### Crystals that contain hafnium, calculated volume per atom and density

For 9 crystals that contain hafnium, the table gives the volume per atom and density, as calculated with PBE in VASP. No calculation is needed for the mean atomic mass, which follows from the formula.

| crystal | mean atomic mass (u) | volume per atom (Å³) | density (g/cm³) |
|---|---|---|---|
| Hf4O3 (I4/mmm) | 108.85 | 13.2 | 13.6 |
| Hf4H3 (P-42m) | 102.43 | 14.1 | 12.1 |
| Hf4Br (Cmmm) | 158.77 | 23.2 | 11.3 |
| HfWSi3 (P-6m2) | 89.32 | 16.3 | 9.1 |
| Hf2Ge3 (P-3m1) | 114.97 | 21.2 | 9.0 |
| ScHf2O2 (P4mm) | 86.79 | 17.2 | 8.4 |
| HfTl2F6 (Fm-3m) | 77.92 | 20.1 | 6.4 |
| Sr2HfO2 (P4/mmm) | 77.15 | 27.4 | 4.7 |
| NaSc4HfNb3 (P-43m) | 73.34 | 27.8 | 4.4 |

Crystals with a larger volume per atom mostly have a lower density. An exception: the volume per atom of Hf4Br is larger than that of ScHf2O2 (23.2 Å³ against 17.2 Å³), but its density is higher (11.3 g/cm³ against 8.4 g/cm³).

Although the volume per atom of Hf4Br exceeds that of ScHf2O2, Hf4Br is denser. Its mean atomic mass is 158.77 u, compared with 86.79 u for ScHf2O2, and this difference more than compensates for the larger volume. The volume per atom is largest for NaSc4HfNb3 (27.8 Å³) and smallest for Hf4O3 (13.2 Å³).